Computed elastic constant C44, maximum zone-centre phonon frequency without LO shift and effective hole mass across crystals of space group R-3m

The table below lists the elastic constant C44, maximum zone-centre phonon frequency without LO shift and effective hole mass of 10 crystals of space group R-3m, all calculated with LDA in GPAW 26.7.0.

```
crystal  C44 (GPa)  max. phonon at Γ, no LO shift (cm⁻¹)  hole mass (mₑ)
Mg2PI           18                                   307             0.4
LiYTe2          21                                   230             0.4
Ba2PI           22                                   211             1.0
CsBiS2          30                                   254             0.6
LiAlSe2         32                                   414             0.5
RbScSe2         33                                   276             0.3
AlAuO2          35                                   717             0.4
LiAlS2          39                                   474             0.6
SiGe            52                                   474             0.1
ScInN2          91                                   598             0.4
```

- The maximum zone-centre phonon frequency without LO shift spans from 211 cm⁻¹ for Ba2PI up to 717 cm⁻¹ for AlAuO2.
- Where the maximum zone-centre phonon frequency without LO shift is higher, the elastic constant C44 is mostly higher too.
- Compared with Ba2PI, Mg2PI has the higher maximum zone-centre phonon frequency without LO shift (307 cm⁻¹ against 211 cm⁻¹). Even so, its elastic constant C44 is lower: 18 GPa against 22 GPa.
- Taken on their own, the 3 crystals that contain aluminium give a mean maximum zone-centre phonon frequency without LO shift of 535 cm⁻¹, against 336 cm⁻¹ for the rest.